### Computed volume per atom and density of crystals of space group P6/mmm

We calculated volume per atom and density for 8 crystals of space group P6/mmm. The runs used PBE in VASP 6.6.1. Results are in the table. The mean atomic mass is not a calculated result. It follows from the formula.

\begin{tabular}{lrrr}
\hline
crystal & mean atomic mass (u) & volume per atom (Å³) & density (g/cm³) \\
\hline
Ta2As5 & 105 & 22.6 & 7.7 \\
LuSi2Ge3 & 75 & 33.9 & 3.7 \\
RbNa3Te2 & 68 & 37.5 & 3.0 \\
BaAgF3 & 60 & 30.5 & 3.3 \\
Li3GaAs2 & 40 & 17.3 & 3.8 \\
Ti2B & 36 & 14.1 & 4.2 \\
Al3C2 & 21 & 14.2 & 2.5 \\
Mg4C3 & 19 & 12.8 & 2.5 \\
\hline
\end{tabular}

In most cases, a higher mean atomic mass goes with a larger volume per atom. An exception: Ta2As5 has a higher mean atomic mass than RbNa3Te2 (105 u, 68 u), but a smaller volume per atom (22.6 Å³, 37.5 Å³). The volume per atom of RbNa3Te2 is the largest in the set (37.5 Å³). The volume per atom of Mg4C3 is the smallest (12.8 Å³).